**Band gap and lattice parameter a of crystals of space group P4/nmm that contain selenium, calculated values**

Using VASP 6.6.1 with r2SCAN+D3(BJ), the band gap and lattice parameter a were calculated for 6 crystals of space group P4/nmm that contain selenium, and the results are collected below.

| crystal | band gap (eV) | a (Å) |
|---|---|---|
| LaCuSeO | 1.85 | 4.0361 |
| Bi2Se2O | 0.97 | 4.0386 |
| CuSe | 0.00 | 3.7371 |
| ZnSe | 2.09 | 4.0688 |
| TiNbSe | 0.00 | 3.3456 |
| BaCuSeF | 1.73 | 4.1962 |

Band gap and lattice parameter a broadly go together in this set, with a larger band gap usually matched by a larger lattice parameter a. LaCuSeO and Bi2Se2O run against this tendency. The band gap of LaCuSeO is larger (1.85 eV against 0.97 eV), yet its lattice parameter a is smaller (4.0361 Å against 4.0386 Å).